The table below lists the band gap and electron affinity of 7 films with (001) faces that contain germanium, which we calculate with r2SCAN in the unnamed plane-wave code.

```
crystal         crystal structure             film  band gap (eV)  electron affinity (eV)
ZnGeO3(001)                  Pnma           10.0 Å           2.00                    5.32
GeN2(001)                    Pa-3            9.4 Å           1.52                    3.65
Ge2SnO6(001)                 C2/c           10.6 Å           1.83                    5.68
Ge(001)                   diamond  8.6 Å, H-capped           1.61                    3.33
GeSnO4(001)                P2_1/c            7.7 Å           1.71                    5.82
Ti2GeSnO8(001)               Immm            9.8 Å           1.81                    5.64
ThGeO4(001)                I4_1/a            5.7 Å           4.42                    2.48
```

For band gap, the values run between 1.52 eV for GeN2(001) and 4.42 eV for ThGeO4(001). Sorting by electron affinity does not bring the band gap values into any clear order.